### Crystals that contain manganese: net spin moments per atom

This table gives the net spin moments per atom of 15 crystals that contain manganese. The values come from rSCAN calculations run in VASP. Atomic positions and cells were relaxed beforehand with PBE. The mean atomic mass was taken from the formula, not from the calculations.

| crystal | structure | net moment per atom (μB) | mean atomic mass (u) |
|---|---|---|---|
| CaMn2As2 | P-3m1 | 0.00 | 60 |
| Mn2InAgTe4 | I-42m | 0.00 | 105 |
| Mn2Fe3Ni3Pt4 | Amm2 | 1.76 | 103 |
| LiMn2InTe4 | I-42m | 0.00 | 93 |
| GdMn2Sb2 | P-3m1 | 3.17 | 102 |
| CaMnN2 | P6_3/mmc | 0.75 | 31 |
| Mn2InCuTe4 | I-42m | 0.00 | 100 |
| MnCo2Sb | Heusler | 1.50 | 74 |
| BaMnSbF | P4/nmm | 0.00 | 83 |
| Mn3AlC | Pm-3m | 1.52 | 41 |
| MnCu2SnS4 | I-42m | 0.62 | 54 |
| MnO2 | P4_2nm | 0.00 | 29 |
| MnCoCl2F2 | Cmmm | 0.33 | 37 |
| LuMn2Sb2 | P-3m1 | 1.76 | 106 |
| YMnO3 | P6_3/mmc | 0.80 | 38 |

The net spin moment per atom is almost equal for MnCo2Sb (1.50 μB) and Mn3AlC (1.52 μB). The mean atomic mass is 74 u for MnCo2Sb and 41 u for Mn3AlC. The net spin moment per atom and the mean atomic mass show no clear relation in this table. For the 4 crystals that contain antimony, the net spin moment per atom averages 1.61 μB. For all others it averages 0.53 μB.